### Table of Debye temperature and bulk modulus for crystals of space group P2/m

The table lists the Debye temperature and bulk modulus of 13 crystals of space group P2/m, all calculated with PET-MAD-S 1.6 in UPET 0.3.1.

| crystal | elastic Debye temperature (K) | bulk modulus (GPa) |
|---|---|---|
| Pb6Te5Se | 164 | 39.62 |
| Mg2AlIn | 310 | 50.52 |
| Cu3Au5Sn8 | 187 | 81.39 |
| Ti2NbSi2Ge | 399 | 125.80 |
| ZrHf2N2 | 411 | 174.02 |
| YGa2InN4 | 499 | 195.30 |
| Sc3Ga2InN6 | 680 | 211.00 |
| TaW3 | 311 | 211.30 |
| TiRu2WO8 | 544 | 221.61 |
| ZrHfTi2N4 | 628 | 231.10 |
| HfTaC2 | 490 | 236.73 |
| ZrHfMo2N4 | 619 | 275.85 |
| VMo3N4 | 705 | 286.35 |

There is a tendency for the bulk modulus to be higher in crystals whose Debye temperature is higher. The tendency does not hold for Sc3Ga2InN6 and HfTaC2. The Debye temperature of Sc3Ga2InN6 is higher (680 K against 490 K), but its bulk modulus is lower (211.00 GPa against 236.73 GPa). Another exception: ZrHf2N2 has a higher Debye temperature than TaW3 (411 K against 311 K), yet its bulk modulus is lower, 174.02 GPa compared with 211.30 GPa. For the Debye temperature, the mean is 590 K over the 6 crystals that contain nitrogen and 344 K over all others. The Debye temperature hardly separates Mg2AlIn from TaW3 (310 K against 311 K). Their bulk moduli, 50.52 GPa and 211.30 GPa, differ clearly.